Calculated with PBEsol in VASP 6.6.1, the density of states near the Fermi level, volume per atom and degree of spin polarisation near the Fermi level of 6 crystals of space group I4/mmm are summarized in the following table.

```
crystal,DOS within 0.2 eV of the Fermi level (states/eV per atom),volume per atom (Å³),degree of spin polarisation (%)
GdTiGe,0.88,20.65,8
Gd2CuS4,0.19,19.66,2
Gd2SbO2,0.15,19.61,6
La2FeO4,0.32,13.01,42
La2CrO4,0.33,12.92,66
Sr2CrO4,0.37,12.65,90
```

The volume per atom ranges from 12.65 Å³ for Sr2CrO4 to 20.65 Å³ for GdTiGe. There is a clear tendency for the degree of spin polarisation near the Fermi level to be lower in crystals whose volume per atom is larger. One departure from this trend involves GdTiGe and Gd2CuS4: although the volume per atom of GdTiGe is larger (20.65 Å³ versus 19.66 Å³), its degree of spin polarisation near the Fermi level, 8 %, is higher than that of Gd2CuS4, 2 %. The 3 crystals that contain gadolinium have a mean volume per atom of 19.97 Å³, compared with 12.86 Å³ for the rest.